**Calculated formation energy, density and mean nearest-neighbour distance of crystals of space group Amm2**

For each of 12 crystals of space group Amm2, formation energy, density and mean nearest-neighbour distance are given. These were obtained with r2SCAN, run in VASP.

| crystal | formation energy (eV/atom) | density (g/cm³) | mean nearest-neighbour distance (Å) |
|---|---|---|---|
| BaTiSe3 | −1.662 | 5.3 | 2.624 |
| Zr3Ru2MoSi3 | −0.927 | 7.5 | 2.580 |
| PtWMoSi3 | −0.045 | 10.9 | 2.561 |
| Sn7C | 0.443 | 5.8 | 2.535 |
| Ag2HgSnSe2S2 | −0.292 | 6.0 | 2.512 |
| AlGa3BiAs3 | −0.328 | 5.6 | 2.491 |
| SiGe6Pb | 0.136 | 5.7 | 2.486 |
| Pd2Ir3RuSi3 | −0.479 | 12.7 | 2.392 |
| La3ScO6 | −3.757 | 5.9 | 2.251 |
| ZrTi2WN2 | −1.112 | 8.4 | 2.074 |
| B4BiP3 | 0.023 | 5.3 | 1.999 |
| Sc2TaNbN4O2 | −2.095 | 4.6 | 1.950 |

The formation energy and the mean nearest-neighbour distance appear unrelated here. The highest formation energy is found for Sn7C (0.443 eV/atom), the lowest for La3ScO6 (−3.757 eV/atom).